### Calculated densities of states near the Fermi level for crystals of four elements

For 10 crystals of four elements, we calculated the densities of states near the Fermi level with TPSS in VASP 6.6.1, and the results are listed in the table. The crystal structures were relaxed beforehand with a different method, PBE. Unlike the other columns, the mean atomic mass needs no calculation, since the formula alone fixes it.

```
crystal     structure  DOS within 0.2 eV of the Fermi level (states/eV per atom)  mean atomic mass (u)
Ti4AlInN2       P-6m2                                                      0.494                 45.16
InAuSeS           R3m                                                      0.474                105.71
Hf2Ti2MoN5        R3m                                                      0.437                 61.87
HfTi2CN2         P3m1                                                      0.368                 52.37
Hf3Ti2CN4         R3m                                                      0.336                 69.92
Sr2TiRuO6      P4/mmm                                                      0.336                 42.02
NiPdRuSi6        I4mm                                                      0.295                 48.30
MgCd2Ag4Sn       R-3m                                                      0.269                 99.91
Zr3HfC2N2          Cm                                                      0.253                 63.02
LaYNi2O6       P4/mmm                                                      0.230                 44.12
```

Of all the crystals listed, Ti4AlInN2 has the highest density of states near the Fermi level (0.494 states/eV per atom) and LaYNi2O6 the lowest (0.230 states/eV per atom). The mean atomic mass and the density of states near the Fermi level of these crystals do not follow each other in any clear way. The mean atomic mass hardly differs between Hf2Ti2MoN5 (61.87 u) and Zr3HfC2N2 (63.02 u). The density of states near the Fermi level, on the other hand, does: 0.437 states/eV per atom against 0.253 states/eV per atom.